The following table gives distance to the site's neighbours, change in volume per atom and substitution energy for 12 mercury-doped crystals. These are calculated values, obtained with SevenNet at the SevenNet-0 level.

| crystal | crystal structure | defect | mean distance to neighbours (Å) | change in volume (%) | substitution energy (eV) |
|---|---|---|---|---|---|
| LiF | I4/mmm | Hg-doped, +0.5% biaxial strain in the (001) plane, cell of 32 atoms | 2.532 | 13.33 | 5.814 |
| AlAgO2 | R-3m | Hg-doped, cell of 28 atoms | 2.284 | 5.54 | 8.569 |
| Zn2CdS3 | R3 | Hg-doped, cell of 24 atoms | 2.566 | 2.49 | 1.520 |
| Ga2SeS2 | I4_1md | Hg-doped, cell of 30 atoms | 2.628 | 2.46 | 1.630 |
| Al2Cu2Ag | R3m | Hg-doped, cell of 35 atoms | 2.914 | 2.00 | 0.567 |
| AlGaAg2Se4 | I-4 | Hg-doped, cell of 32 atoms | 2.673 | 1.50 | 1.359 |
| TiNbAl12W2 | I4/mmm | Hg-doped, cell of 32 atoms | 2.883 | 1.46 | 0.987 |
| Sc2AlGaIn2N6 | Pmm2 | Hg-doped, cell of 24 atoms | 2.401 | 0.92 | 2.058 |
| AlP | zinc blende | Hg-doped, cell of 54 atoms | 2.532 | 0.89 | 1.837 |
| AlGaInN3 | P3m1 | Hg-doped, cell of 36 atoms | 2.219 | 0.21 | 2.779 |
| AlCuSi2O6 | C2/c | Hg-doped, cell of 40 atoms | 2.297 | -0.47 | 7.107 |
| Ga4In2Sb5P | Pm | Hg-doped, cell of 24 atoms | 2.793 | -0.51 | 0.309 |

The data suggest that the substitution energy is generally lower for crystals with a larger distance to the site's neighbours. Hg-doped AlCuSi2O6 and Hg-doped AlGaInN3 are an exception: the distance to the site's neighbours of Hg-doped AlCuSi2O6 is larger (2.297 Å against 2.219 Å), but its substitution energy of 7.107 eV is higher than that of Hg-doped AlGaInN3 (2.779 eV). The distance to the site's neighbours ranges from 2.219 Å for Hg-doped AlGaInN3 to 2.914 Å for Hg-doped Al2Cu2Ag.